Using Quantum ESPRESSO with PBE, the maximum shift of a host atom, outward shift of the neighbours and defect formation energy were calculated for 9 point defects in crystals that contain boron. The table shows the results.

| crystal | crystal structure | defect | max. shift of a host atom (Å) | mean outward shift of neighbours (Å) | defect formation energy (eV) |
|---|---|---|---|---|---|
| BN | I-4m2 | B-on-N antisite, −2% biaxial strain in the (001) plane, cell of 32 atoms | 0.15 | 0.09 | 10.17 |
| BAs | zinc blende | B vacancy, cell of 31 atoms | 0.01 | -0.01 | 2.38 |
| B13C2 | R-3m | C-on-B antisite (next to 5 B and 1 C), cell of 30 atoms | 0.12 | -0.01 | 0.04 |
| K3Nb3B2O12 | P-62m | B vacancy, cell of 39 atoms | 0.43 | 0.25 | 10.35 |
| B2PN | R3m | B vacancy (next to 3 N and 1 P), cell of 27 atoms | 0.40 | 0.24 | 0.67 |
| YB2 | P6/mmm | B vacancy, cell of 23 atoms | 0.31 | 0.31 | 1.25 |
| Ti3Co20B6 | Fm-3m | B-on-Co antisite (14-fold site), cell of 29 atoms | 0.11 | -0.08 | 1.04 |
| Ti3NbB4 | Pm | B vacancy (site 1 of 4), −2.4% biaxial strain in the (010) plane, cell of 31 atoms | 0.17 | 0.17 | 2.99 |
| B4PN3 | P-43m | P-on-N antisite, cell of 64 atoms | 0.23 | 0.23 | 2.39 |

On the whole, the maximum shift of a host atom is larger where the outward shift of the neighbours is larger. Against this tendency, the B vacancy in BAs has a larger outward shift of the neighbours than the B-on-Co antisite in Ti3Co20B6 (-0.01 Å against -0.08 Å) and still a smaller maximum shift of a host atom (0.01 Å against 0.11 Å). Looking at the outward shift of the neighbours column, the largest value belongs to the B vacancy in YB2 (0.31 Å) and the smallest to the B-on-Co antisite in Ti3Co20B6 (-0.08 Å).